### Table of maximum atomic spin moment, density and volume per atom for crystals that contain manganese

The table below lists maximum atomic spin moment, density and volume per atom for 13 crystals that contain manganese, all calculated with PBE in Quantum ESPRESSO 7.5.

<table>
<tr><th>crystal</th><th>max. spin moment of an atom (μB)</th><th>density (g/cm³)</th><th>volume per atom (Å³)</th></tr>
<tr><td>MnCo2Si (Heusler)</td><td>3.0</td><td>7.48</td><td>11.153</td></tr>
<tr><td>MnCd2Rh (Heusler)</td><td>3.8</td><td>9.28</td><td>17.122</td></tr>
<tr><td>HfMnF6 (Fm-3m)</td><td>4.2</td><td>4.06</td><td>17.747</td></tr>
<tr><td>HfMnFe4O8 (F-43m)</td><td>3.8</td><td>5.96</td><td>11.642</td></tr>
<tr><td>MnCu2SnS4 (I-42m)</td><td>4.0</td><td>4.30</td><td>20.716</td></tr>
<tr><td>MnCdTe2 (R-3m)</td><td>4.2</td><td>6.62</td><td>26.479</td></tr>
<tr><td>MnAlO3 (P-1)</td><td>3.1</td><td>4.46</td><td>9.680</td></tr>
<tr><td>Mn3IrN (Pm-3m)</td><td>2.6</td><td>10.37</td><td>11.880</td></tr>
<tr><td>MnNi6O8 (R-3m)</td><td>1.3</td><td>6.17</td><td>9.608</td></tr>
<tr><td>MnAlRu6 (P4/mmm)</td><td>2.1</td><td>10.42</td><td>13.708</td></tr>
<tr><td>MnNi (P4/mmm)</td><td>3.5</td><td>7.61</td><td>12.402</td></tr>
<tr><td>Sc2MnS4 (spinel)</td><td>4.1</td><td>3.04</td><td>21.281</td></tr>
<tr><td>Mn3CrO6 (R3)</td><td>3.5</td><td>5.22</td><td>9.954</td></tr>
</table>

The volume per atom and the maximum atomic spin moment mostly rise together in this table. Compared with Mn3CrO6, MnAlRu6 has a larger volume per atom, 13.708 Å³ against 9.954 Å³. Even so, its maximum atomic spin moment of 2.1 μB is smaller than that of Mn3CrO6, 3.5 μB. Similar volume per atom does not imply similar maximum atomic spin moment: MnAlO3 (9.680 Å³, 3.1 μB) and MnNi6O8 (9.608 Å³, 1.3 μB) show this.